Volume per atom, density and formation energy calculated for crystals of space group Pmm2

In this example, 7 crystals of space group Pmm2 are compared. Their volume per atom, density and formation energy were calculated with r2SCAN+rVV10, using VASP. No calculation is needed for the mean atomic mass, since it follows from the formula of each crystal.

```
crystal	volume per atom (Å³)	density (g/cm³)	formation energy (eV/atom)	mean atomic mass (u)
SiGe3O8	8.98	5.77	-2.18	31.16
CuRu3	13.07	11.65	0.24	91.69
SiSnC2	15.15	4.68	0.75	42.70
Sr2TaBiO6	16.55	6.64	-2.69	66.12
TiMo3Se4S4	19.58	5.51	-0.94	64.99
ReW2MoSe8	20.69	8.57	-0.53	106.80
WMo3Se8	20.76	7.36	-0.72	91.95
```

A higher mean atomic mass mostly goes with a larger volume per atom in this table, but not in every case. Not all crystals follow the trend, as CuRu3 and TiMo3Se4S4 show. The mean atomic mass is higher for CuRu3 (91.69 u versus 64.99 u), but the volume per atom of CuRu3, 13.07 Å³, is smaller than that of TiMo3Se4S4, 19.58 Å³.